## Table of densities of states near the Fermi level for crystals that contain ruthenium

I ran revPBE calculations in FLEUR for 11 crystals that contain ruthenium. The table gives their densities of states near the Fermi level. Before these calculations, the structures were relaxed with PBEsol. Unlike the other columns, the mean atomic mass is fixed by the formula.

| crystal | structure | DOS within 0.2 eV of the Fermi level (states/eV per atom) | mean atomic mass (u) |
|---|---|---|---|
| NiPtIrRu | Pmmm | 1.6 | 137 |
| CoNiPtRu | Pmmm | 1.5 | 103 |
| NiPt2Ru | P4/mmm | 1.5 | 137 |
| Ru6GeAs | R-3m | 1.2 | 94 |
| RuMo | P4/mmm | 1.0 | 99 |
| RuW | P4/mmm | 1.0 | 142 |
| LaRu2Si2 | I4/mmm | 0.4 | 79 |
| Nb3RuN4 | P3m1 | 0.4 | 54 |
| ZrRu | CsCl type | 0.3 | 96 |
| Al3Ru2 | I4/mmm | 0.3 | 57 |
| RuB2 | Pmmn | 0.2 | 41 |

Crystals with a higher density of states near the Fermi level mostly have a higher mean atomic mass as well. It is a tendency, not a strict rule. Against this, CoNiPtRu has a higher density of states near the Fermi level than RuW (1.5 states/eV per atom against 1.0 states/eV per atom). Its mean atomic mass, 103 u, is lower than that of RuW, 142 u.